Crystals of three elements and their calculated minimum direct gaps

This table gives the minimum direct gaps of 17 crystals of three elements, as obtained from HSE06@PBE calculations carried out in GPAW 26.7.0. We did not relax the structures again. They had already been relaxed with r2SCAN+D3(BJ). No calculation is needed for the mean atomic mass, which follows from the formula.

| crystal | structure | mean atomic mass (u) | minimum direct gap (eV) |
|---|---|---|---|
| PHF2 | P2_12_12_1 | 17.5 | 4.272 |
| MgZnCl4 | P-4m2 | 38.6 | 5.639 |
| Zn3CdCl8 | R-3m | 49.3 | 5.354 |
| MgSn3O4 | Pmm2 | 55.6 | 2.496 |
| WMo3S8 | Cm | 60.7 | 2.130 |
| Zr2HfS6 | P-3m1 | 61.5 | 2.680 |
| GaInS2 | P-6m2 | 62.2 | 1.911 |
| NbS2Br2 | P-1 | 63.4 | 2.392 |
| Mo2Se3S | P2/m | 76.8 | 1.669 |
| Mo4Se7S | Cm | 80.7 | 1.756 |
| Mg4I5Br3 | Cm | 81.0 | 4.629 |
| GaIn5Se6 | Cm | 93.1 | 1.047 |
| In8Se7S | Pm | 94.0 | 1.087 |
| HfSeS | Cm | 96.5 | 1.498 |
| ZrHf2Se6 | C2/m | 102.4 | 1.338 |
| GaInTe2 | P6_3mc | 109.9 | 0.834 |
| BiSeI | Pnma | 138.3 | 2.239 |

In most cases, a larger minimum direct gap goes together with a lower mean atomic mass. The trend does not hold for Mg4I5Br3 and WMo3S8. Although Mg4I5Br3 has the larger minimum direct gap of the two (4.629 eV against 2.130 eV), its mean atomic mass is higher than that of WMo3S8 (81.0 u against 60.7 u).